## Computed formation energy, density and lattice parameter a for crystals of space group P-62m that contain lead

Using VASP 6.6.1, PBEsol calculations were carried out for 9 crystals of space group P-62m that contain lead. The table holds their calculated formation energy, density and lattice parameter a. The mean atomic mass in the table was not a calculated result but followed from the formula.

| crystal | formation energy (eV/atom) | mean atomic mass (u) | density (g/cm³) | a (Å) |
|---|---|---|---|---|
| LiMg10Pb | -0.032 | 38.10 | 2.8 | 5.501 |
| Mg10ZnPb | -0.012 | 42.97 | 3.2 | 5.496 |
| Mg10InPb | -0.042 | 47.09 | 3.4 | 5.557 |
| Li6NiPb2 | -0.100 | 57.19 | 5.3 | 7.692 |
| Li6PtPb2 | -0.308 | 72.35 | 6.7 | 7.751 |
| CaCdPb | -0.429 | 119.90 | 7.4 | 7.703 |
| YGaPb | -0.423 | 121.94 | 8.4 | 7.674 |
| NbCrPb | 0.571 | 117.37 | 10.8 | 7.873 |
| Zr3Au4Pb2 | -0.296 | 163.99 | 13.6 | 7.997 |

The lattice parameter a was largest for Zr3Au4Pb2, with 7.997 Å, and smallest for Mg10ZnPb, with 5.496 Å. Where the lattice parameter a was larger, the density was usually higher too. Li6PtPb2 (lattice parameter a 7.751 Å, density 6.7 g/cm³) and YGaPb (lattice parameter a 7.674 Å, density 8.4 g/cm³) did not fit: the crystal with the larger lattice parameter a had the lower density. The 3 crystals that contain magnesium had a mean lattice parameter a of 5.518 Å. The others had a mean of 7.782 Å.